The maximum atomic spin moments given here for 11 crystals of space group C2/m were obtained by calculation, using LDA as implemented in GPAW 26.7.0. The calculations use structures that had first been relaxed with rev-vdW-DF2. The column with the mean atomic mass is derived from the formula of each crystal rather than calculated.

| crystal | mean atomic mass (u) | max. spin moment of an atom (μB) |
|---|---|---|
| VMnS3 | 40.41 | 3.601 |
| MnBr2 | 71.58 | 4.233 |
| MnBiS3 | 72.02 | 2.425 |
| CrPS4 | 35.20 | 2.597 |
| CuCl2 | 44.82 | 0.001 |
| MoSn2S6 | 58.41 | 0.000 |
| MnCl2 | 41.95 | 4.258 |
| MnBiSe3 | 100.17 | 2.650 |
| NiPS3 | 37.17 | 0.912 |
| CoCl2 | 43.28 | 2.265 |
| MnI2 | 102.91 | 4.165 |

In this table, the maximum atomic spin moment and the mean atomic mass show no clear relation to each other. The largest maximum atomic spin moment in the table belongs to MnCl2, at 4.258 μB. The smallest belongs to MoSn2S6, at 0.000 μB.